## Calculated substitution energy and maximum gap near the Fermi level for sodium-doped crystals

For 16 sodium-doped crystals we computed the substitution energy and maximum gap near the Fermi level with PBEsol in the unnamed code, and the results are collected in the table.

```
crystal     crystal structure                      defect  substitution energy (eV)  max. gap near the Fermi level (eV)
SnPb5Te4S2                 Pm  Na-doped, cell of 24 atoms                     -0.53                               0.211
Pb5Te3Se2                R-3m  Na-doped, cell of 30 atoms                     -0.49                               0.660
Ag3SO4F                 P-43m  Na-doped, cell of 36 atoms                     -3.63                               0.704
KNbO3                    Amm2  Na-doped, cell of 30 atoms                      0.31                               1.966
LiO                  P6_3/mmc  Na-doped, cell of 72 atoms                      0.96                               2.184
SrCaTi2O6               I-42m  Na-doped, cell of 40 atoms                      4.55                               2.201
SrO2                     Cmcm  Na-doped, cell of 48 atoms                      3.86                               2.515
CaSc2O4                  Cmcm  Na-doped, cell of 42 atoms                      4.69                               2.873
SrSiO3       cubic perovskite  Na-doped, cell of 40 atoms                      4.14                               3.111
ZrO2                   P2_1/c  Na-doped, cell of 24 atoms                     11.80                               3.463
LiTaO3                    R3c  Na-doped, cell of 40 atoms                      0.73                               3.667
MgO2                     Pa-3  Na-doped, cell of 48 atoms                      3.96                               3.791
HfO2                   P2_1/c  Na-doped, cell of 24 atoms                     11.87                               3.929
LaAlO3                   R-3c  Na-doped, cell of 40 atoms                      8.11                               4.014
Li7TaO6                    R3  Na-doped, cell of 28 atoms                      1.41                               4.380
CaAl2O4                P2_1/m  Na-doped, cell of 28 atoms                      4.86                               5.238
```

If you compare two crystals from the table, the one with the larger maximum gap near the Fermi level usually also has the higher substitution energy. The tendency does not hold for Na-doped LiTaO3 and Na-doped SrCaTi2O6. The maximum gap near the Fermi level of Na-doped LiTaO3 is larger, 3.667 eV compared with 2.201 eV, but its substitution energy, 0.73 eV, is lower than that of Na-doped SrCaTi2O6, 4.55 eV. Sorted from the highest substitution energy to the lowest substitution energy, the list starts with Na-doped HfO2 at 11.87 eV and ends with Na-doped Ag3SO4F at -3.63 eV. We treat the defects as neutral, and the defect energies assume that atoms are exchanged with the pure elements.